### Calculated outward shift of the neighbours, density of states near the Fermi level and defect formation energy of carbon vacancies

Below you will find 19 carbon vacancies, each with its outward shift of the neighbours, density of states near the Fermi level and defect formation energy. These numbers were calculated, not measured: the method is PBEsol, and the program is VASP 6.6.1.

\begin{tabular}{lrrrrr}
\hline
crystal & crystal structure & defect & mean outward shift of neighbours (Å) & DOS within 0.4 eV of the Fermi level (states/eV per atom) & defect formation energy (eV) \\
\hline
ZrHfAl4C5 & R3m & C vacancy (site 5 of 5), cell of 32 atoms & 0.090 & 0.084 & 0.281 \\
LiB2C4 & Amm2 & C vacancy (site 1 of 3), cell of 27 atoms & 0.392 & 0.092 & 2.169 \\
LiC6 & P6/mmm & C vacancy, −3\% biaxial strain in the (0001) plane, cell of 41 atoms & 0.021 & 0.151 & 4.560 \\
Hf4TaC5 & I4/m & C vacancy (next to 5 Hf and 1 Ta), cell of 29 atoms & 0.081 & 0.185 & 1.192 \\
Si3C & P-4m2 & C vacancy, +1.2\% biaxial strain in the (001) plane, cell of 31 atoms & -0.040 & 0.193 & 0.924 \\
Si7C & Amm2 & C vacancy, cell of 31 atoms & -0.038 & 0.223 & 2.433 \\
MoSi4C5 & R3m & C vacancy (site 4 of 5), cell of 39 atoms & 0.047 & 0.263 & 3.449 \\
HfTaNbC3 & Imm2 & C vacancy (site 2 of 3), cell of 29 atoms & 0.086 & 0.290 & 0.771 \\
HfTa2C3 & P2/m & C vacancy (site 3 of 4), cell of 23 atoms & 0.047 & 0.307 & 1.080 \\
HfNb3C4 & R-3m & C vacancy (next to 6 Nb), cell of 31 atoms & 0.062 & 0.321 & 0.236 \\
Ta3NbC4 & Pmmm & C vacancy (site 1 of 3), cell of 31 atoms & 0.062 & 0.338 & 0.588 \\
Ta6C2N & P312 & C vacancy (site 2 of 2), cell of 26 atoms & 0.007 & 0.374 & 2.481 \\
TiTaCN & R3m & C vacancy, cell of 27 atoms & 0.110 & 0.374 & 1.223 \\
TaNbCN & P3m1 & C vacancy (next to 6 Ta), cell of 31 atoms & 0.021 & 0.401 & 1.520 \\
Ti2GaC & P6\_3/mmc & C vacancy, cell of 31 atoms & 0.056 & 0.471 & 3.111 \\
ScNbInC & P-6m2 & C vacancy, cell of 31 atoms & 0.052 & 0.478 & 2.882 \\
Nb2SnC & P6\_3/mmc & C vacancy, cell of 31 atoms & -0.008 & 0.513 & 2.165 \\
Zr4Al2CO & P-3m1 & C vacancy, cell of 31 atoms & 0.062 & 0.553 & 2.970 \\
Ti8C5 & R-3m & C vacancy (site 3 of 3), cell of 25 atoms & 0.058 & 0.574 & 2.052 \\
\hline
\end{tabular}

Of all the crystals in the table, the C vacancy in Ti8C5 has the highest density of states near the Fermi level, 0.574 states/eV per atom, and the C vacancy in ZrHfAl4C5 has the lowest, 0.084 states/eV per atom. In this table, the defect formation energy and the density of states near the Fermi level are not related in any clear way.